Results for point defects in crystals that contain zirconium: change in volume per atom, density of states near the Fermi level and distance to the site's neighbours

The table lists change in volume per atom, density of states near the Fermi level and distance to the site's neighbours for 8 point defects in crystals that contain zirconium, calculated with PBEsol in GPAW 26.7.0.

```
crystal  crystal structure                      defect  change in volume (%)  DOS within 0.4 eV of the Fermi level (states/eV per atom)  mean distance to neighbours (Å)
Zr2HfN3              P-3m1                      25% Ta                 -1.95                                                      0.328                             2.21
ZrHfCN                 R3m   W-doped, cell of 28 atoms                 -1.43                                                      0.240                             2.26
ZrMo2          cubic Laves  Ni-doped, cell of 24 atoms                 -1.29                                                      0.771                             2.63
Zr2CN                 R-3m  Ta-doped, cell of 28 atoms                 -1.04                                                      0.256                             2.25
ZrAl3               I4/mmm                    3.33% Zn                 -0.18                                                      0.278                             2.90
Zr2Si               I4/mcm  Zn-doped, cell of 24 atoms                  0.37                                                      0.678                             2.79
ZrHfMo4              F-43m                       25% W                  0.50                                                      0.564                             2.67
ZrTiSi2             Pmn2_1                    12.5% Ge                  0.83                                                      0.367                             2.67
```

In general, where the distance to the site's neighbours is larger, the change in volume per atom is larger too. The tendency does not hold for ZrAl3 with 3.33% Zn compared with ZrTiSi2 with 12.5% Ge. Although the distance to the site's neighbours of ZrAl3 with 3.33% Zn is larger (2.90 Å against 2.67 Å), its change in volume per atom, -0.18 %, is smaller than the 0.83 % of ZrTiSi2 with 12.5% Ge. Splitting the table into the 3 crystals that contain nitrogen and the remainder gives mean distances to the site's neighbours of 2.24 Å and 2.73 Å, respectively.